Computed density and lattice parameter a for crystals of space group I-42d that contain arsenic

For 9 crystals of space group I-42d that contain arsenic, the density and lattice parameter a given below were calculated at the PET-MAD-S 1.6 level using UPET 0.3.1. Mean atomic mass is included as a quantity fixed by the formula, independent of the calculations.

| crystal | density (g/cm³) | a (Å) | mean atomic mass (u) |
|---|---|---|---|
| CdPbAs2 | 6.522 | 6.2163 | 117.4 |
| CdSnAs2 | 5.575 | 6.1491 | 95.2 |
| CdGeAs2 | 5.502 | 5.9878 | 83.7 |
| BeSnAs2 | 5.177 | 5.6147 | 69.4 |
| CdSiAs2 | 5.028 | 5.9154 | 72.6 |
| BeGeAs2 | 4.827 | 5.4059 | 57.9 |
| MgGeAs2 | 4.131 | 5.9928 | 61.7 |
| BSi2As | 3.629 | 5.0818 | 35.5 |
| MgSiAs2 | 3.579 | 5.9286 | 50.6 |

Among the crystals listed, CdPbAs2 has the largest lattice parameter a (6.2163 Å) and BSi2As the smallest (5.0818 Å). Crystals with a larger lattice parameter a tend to have a higher mean atomic mass as well.

The tendency does not hold for MgGeAs2 and CdSiAs2. Although MgGeAs2 has a larger lattice parameter a (5.9928 Å, against 5.9154 Å for CdSiAs2), its mean atomic mass of 61.7 u is lower than the 72.6 u of CdSiAs2. A further exception concerns MgSiAs2 and BeSnAs2. MgSiAs2 has the larger lattice parameter a (5.9286 Å against 5.6147 Å), yet its mean atomic mass (50.6 u) is lower than that of BeSnAs2 (69.4 u). Averaged over the 4 crystals that contain cadmium, the lattice parameter a is 6.0671 Å. For the remaining crystals the mean is 5.6048 Å. Along CdSiAs2 5.9154 Å, CdGeAs2 5.9878 Å, CdSnAs2 6.1491 Å, CdPbAs2 6.2163 Å, the lattice parameter a rises consistently as the varying element descends its group.